**Calculated volume per atom, density and formation energy of crystals that contain silicon**

For this exercise we took 9 crystals that contain silicon and calculated their volume per atom, density and formation energy with PBEsol, using the unnamed plane-wave code. The results are in the table. The mean atomic mass depended only on the formula, so it was not part of the calculated results.

\begin{tabular}{lrrrrr}
\hline
crystal & structure & mean atomic mass (u) & volume per atom (Å³) & density (g/cm³) & formation energy (eV/atom) \\
\hline
MgSiO3 & Imm2 & 20 & 8.65 & 3.853 & -2.690 \\
SiGeO4 & C2 & 27 & 15.60 & 2.921 & -2.248 \\
SiGePb2O8 & Cmm2 & 54 & 11.15 & 7.981 & -1.455 \\
HfTiSi4N8 & Pm & 32 & 11.81 & 4.525 & -1.183 \\
HfTiNb2Si8 & Cm & 53 & 14.79 & 5.959 & -0.576 \\
Ni3RuSi3Ge & Pm & 54 & 12.54 & 7.185 & -0.548 \\
Co2Si & P6\_3/mmc & 49 & 10.31 & 7.833 & -0.459 \\
CoNi3SiGe3 & Pm & 60 & 12.68 & 7.876 & -0.417 \\
Ta2Si & CdI2 type & 130 & 17.16 & 12.576 & -0.017 \\
\hline
\end{tabular}

As a rule, a higher density went along with a higher mean atomic mass in this table. The rule was a tendency, and it had exceptions. Not all crystals followed this. Compared with SiGeO4, MgSiO3 had a higher density, 3.853 g/cm³ against 2.921 g/cm³, and still a lower mean atomic mass, 20 u against 27 u. We found that SiGeO4 had both the heavier atoms and the lower density. The extra room its atoms took up accounted for this: the volume per atom was 15.60 Å³, compared with 8.65 Å³ for MgSiO3. Dividing mean atomic mass by volume per atom gives density, so the volume difference decided the result. The highest density in the table belonged to Ta2Si, with 12.576 g/cm³, and the lowest to SiGeO4, with 2.921 g/cm³. We split the table into two groups. The 3 crystals that contain oxygen had a mean density of 4.918 g/cm³, and the rest had a mean of 7.659 g/cm³.